## Point defects in crystals that contain lead: distance to the site's neighbours and maximum gap near the Fermi level

The table lists 9 point defects in crystals that contain lead with their distance to the site's neighbours and maximum gap near the Fermi level, calculated with rev-vdW-DF2 in VASP.

```
crystal   crystal structure                                                                defect  mean distance to neighbours (Å)  max. gap near the Fermi level (eV)
PbS                  P6_3mc                                            Cl-doped, cell of 36 atoms                            3.147                                0.27
PbSb2Te4               R-3m                                            Br-doped, cell of 28 atoms                            3.067                                0.26
CdPbSeS                P3m1                                            Ag-doped, cell of 36 atoms                            2.830                                0.45
ZnPbS2                 R-3m  Bi-doped, −4.5% biaxial strain in the (0001) plane, cell of 32 atoms                            2.594                                0.84
HgPbS2                  R3m                                            Au-doped, cell of 28 atoms                            2.509                                0.59
GePbPBr              Pmn2_1                                                              12.5% Al                            2.397                                0.27
SnPb3O4                P4mm                                            Ag-doped, cell of 32 atoms                            2.395                                1.14
ZnPb2O3                P4mm                                                                25% In                            2.237                                0.84
SnPbO2                 Imma                                                                25% Al                            1.854                                0.87
```

Crystals with a larger maximum gap near the Fermi level mostly have a smaller distance to the site's neighbours. Bi-doped ZnPbS2 and GePbPBr with 12.5% Al run against this. Bi-doped ZnPbS2 has the larger maximum gap near the Fermi level (0.84 eV against 0.27 eV), but its distance to the site's neighbours, 2.594 Å, is larger than the 2.397 Å of GePbPBr with 12.5% Al. Averaged over the 3 crystals that contain oxygen, the distance to the site's neighbours is 2.162 Å. Over the remaining crystals it is 2.757 Å. Of all entries, the distance to the site's neighbours is largest for Cl-doped PbS, at 3.147 Å, and smallest for SnPbO2 with 25% Al, at 1.854 Å.